# Overview of net spin moment per atom outside the frozen 4f shells and band gap on the k-point mesh for crystals that contain cobalt

This page gives calculated net spin moment per atom outside the frozen 4f shells and band gap on the k-point mesh for 13 crystals that contain cobalt. The calculations were done in VASP at the r2SCAN level. The structures used here come from an earlier relaxation with PBE+U. Gaps under 0.1 eV are given as zero. Keep in mind that the mean atomic mass is worked out from the formula alone.

| crystal | net moment per atom, without frozen 4f (μB) | mean atomic mass (u) | gap on the k-point mesh (eV) |
|---|---|---|---|
| Ba3NdCoO6 (R-3c) | 0.00 | 64.65 | 1.9 |
| RbDyCoO3 (C2/m) | 0.22 | 59.15 | 0.0 |
| TbCoO3 (Pnma) | 0.00 | 53.17 | 0.9 |
| NdTbCo2O6 (Pmc2_1) | 0.40 | 51.70 | 0.0 |
| Sm2MnCoO6 (P2_1/c) | 0.60 | 51.06 | 1.1 |
| SrNdCoO4 (Cmcm) | 0.00 | 50.68 | 0.0 |
| BaHoCo4O7 (Cmc2_1) | 0.07 | 50.00 | 0.0 |
| CaSmCoO4 (Cmc2_1) | 0.00 | 44.77 | 0.7 |
| NdCoSeO6 (P-31c) | 0.00 | 42.02 | 2.2 |
| KTbCo2F8 (I422) | 0.50 | 38.99 | 1.8 |
| TbCo7O12 (Im-3) | 0.10 | 38.17 | 0.6 |
| PrCo7O12 (Immm) | 0.10 | 37.27 | 0.6 |
| PrFe4Co3O12 (Im-3) | 0.20 | 36.65 | 0.0 |

There is no clear pattern linking the net spin moment per atom outside the frozen 4f shells to the band gap on the k-point mesh in this table.